### Volume per atom and density for crystals that contain aluminium

Calculated values of volume per atom and density for 17 crystals that contain aluminium follow. Method: PBE+D3(BJ). Program: Quantum ESPRESSO. Mean atomic mass is derived from composition and is not a calculated result.

```
crystal         structure  volume per atom (Å³)  mean atomic mass (u)  density (g/cm³)
Al2CO                 R3m                11.382                  20.5             2.99
Al3B5N8              P3m1                 9.755                  15.4             2.63
AlGa2B3As6           P3m1                16.290                  54.0             5.51
AlGa2B3Sb6           P3m1                20.495                  77.5             6.28
AlBN2                Amm2                10.767                  16.5             2.54
AlAuTeSe             Pmm2                23.690                 107.6             7.54
AlSbP2              P-4m2                24.252                  52.7             3.61
Al2Cu              I4/mcm                14.254                  39.2             4.56
AlGa2B3P6            P3m1                16.190                  32.1             3.29
Al2GaInN4              Pm                11.884                  36.8             5.14
AlP3N4               Pmm2                11.338                  22.0             3.22
AlBAs2               P3m1                17.535                  46.9             4.44
Ga3AlN4              Pmm2                12.603                  36.5             4.81
InAlN2             Pmn2_1                12.748                  42.5             5.53
GaAlP2              P-4m2                20.202                  39.7             3.26
GaAlAs2             P-4m2                22.858                  61.6             4.48
Al2Cu2Bi2S3Cl8     P6_3/m                25.033                  57.6             3.82
```

A higher mean atomic mass tends to go with a larger volume per atom. AlGa2B3Sb6 and AlSbP2 run against the tendency. AlGa2B3Sb6 has the higher mean atomic mass, 77.5 u against 52.7 u, yet the smaller volume per atom, 20.495 Å³ against 24.252 Å³. Series with one element going down a group: AlGa2B3P6 16.190 Å³, AlGa2B3As6 16.290 Å³, AlGa2B3Sb6 20.495 Å³. The volume per atom rises throughout. Of these crystals, Al2Cu2Bi2S3Cl8 has the largest volume per atom, at 25.033 Å³, and Al3B5N8 the smallest volume per atom, at 9.755 Å³. Averaged over the 6 crystals that contain nitrogen, the volume per atom is 11.516 Å³. Over the others it is 19.289 Å³.

Whether each of these crystals can be made is not settled by such calculations, and some are known only on paper.